For 18 films that contain silicon, the surface energy, work function, mean nearest-neighbour distance and density of states near the Fermi level were calculated with r2SCAN in VASP 6.6.1. The results follow.

```
crystal,crystal structure,film,surface energy (J/m²),work function (eV),mean nearest-neighbour distance (Å),DOS within 0.2 eV of the Fermi level (states/eV per atom)
Pd6Si2Ge(10-10),P-62m,17.0 Å,1.50,4.7,2.4310,0.21
NiSi(100),Pmmn,5.9 Å,1.62,5.0,2.2896,0.35
NiIrSi2(100),Pmn2_1,5.2 Å,2.10,4.9,2.2885,0.41
Si2GeSnC2(11-20),P3m1,7.0 Å,1.15,4.9,1.9698,0.41
HfSi(100),Pnma,13.6 Å,2.62,2.7,2.5530,0.44
CoSi2(111),fluorite,18.4 Å,1.71,5.2,2.2907,0.46
Ni2SiGe(010),Pmc2_1,11.3 Å,2.17,4.4,2.2803,0.46
CoNiSi2(100),P2_1,4.4 Å,1.44,4.8,2.2637,0.51
ZrWSi2(010),Pmc2_1,14.9 Å,1.89,3.4,2.4874,0.53
Hf2SiC(100),Imm2,6.2 Å,1.82,3.8,2.1637,0.57
TiTaSi4(110),F222,6.2 Å,2.56,4.2,2.4372,0.57
TiWSi2(100),Pmn2_1,6.0 Å,1.94,4.5,2.4484,0.61
NbIrSi(001),Pnma,10.9 Å,2.99,4.3,2.4779,0.63
LaNiSi2(001),Cmcm,4.1 Å,1.40,3.6,2.4779,0.63
TiSi(010),Cmmm,12.3 Å,1.19,3.5,2.6392,0.64
TiMoSi2(100),Pmn2_1,7.9 Å,2.02,4.3,2.4320,0.66
NbWSi4(100),Cmmm,6.9 Å,2.27,4.2,2.5633,0.77
HfTiSiGe(010),P2_1/m,3.7 Å,1.84,4.1,2.5804,1.03
```

Crystals with a larger work function tend to have a smaller mean nearest-neighbour distance. An exception is TiWSi2(100). With a larger work function than Hf2SiC(100) (4.5 eV and 3.8 eV), it has the larger mean nearest-neighbour distance (2.4484 Å and 2.1637 Å). The largest mean nearest-neighbour distance in the table belongs to TiSi(010) (2.6392 Å), the smallest to Si2GeSnC2(11-20) (1.9698 Å).